Each of the 10 crystals of space group Pmm2 that contain oxygen in the table was calculated with SevenNet-l3i5 in SevenNet, and the columns give the resulting minimum optical phonon frequency, Debye temperature and Poisson's ratio.

| crystal | min. optical phonon at Γ (cm⁻¹) | elastic Debye temperature (K) | Poisson's ratio |
|---|---|---|---|
| CaTi2PbO6 | 70 | 353.12 | 0.2754 |
| SrZr2SnO6 | 56 | 388.23 | 0.3083 |
| Cs2TaNbO6 | 50 | 292.57 | 0.2982 |
| BaZr2PbO6 | 48 | 405.48 | 0.2868 |
| Ti2SnPb3O9 | 42 | 274.42 | 0.2886 |
| BaSn2PbO6 | 35 | 427.15 | 0.2434 |
| BaZr2SnO6 | 33 | 399.54 | 0.3004 |
| NaYZr2O6 | 30 | 254.49 | 0.4166 |
| TaAlPb2O6 | 21 | 450.22 | 0.2652 |
| BaHf2SnO6 | 19 | 318.99 | 0.3561 |

As a tendency, Poisson's ratio and Debye temperature move in opposite directions across these crystals. SrZr2SnO6 has a higher Poisson's ratio than Ti2SnPb3O9 (0.3083 against 0.2886), yet its Debye temperature is higher: 388.23 K against 274.42 K. Likewise, BaZr2SnO6 has a higher Poisson's ratio than CaTi2PbO6, with 0.3004 against 0.2754, and yet the Debye temperature of BaZr2SnO6, at 399.54 K, is higher than the value of 353.12 K for CaTi2PbO6. Cs2TaNbO6 and BaZr2SnO6 have nearly the same Poisson's ratio, 0.2982 and 0.3004, but clearly different Debye temperature: 292.57 K against 399.54 K.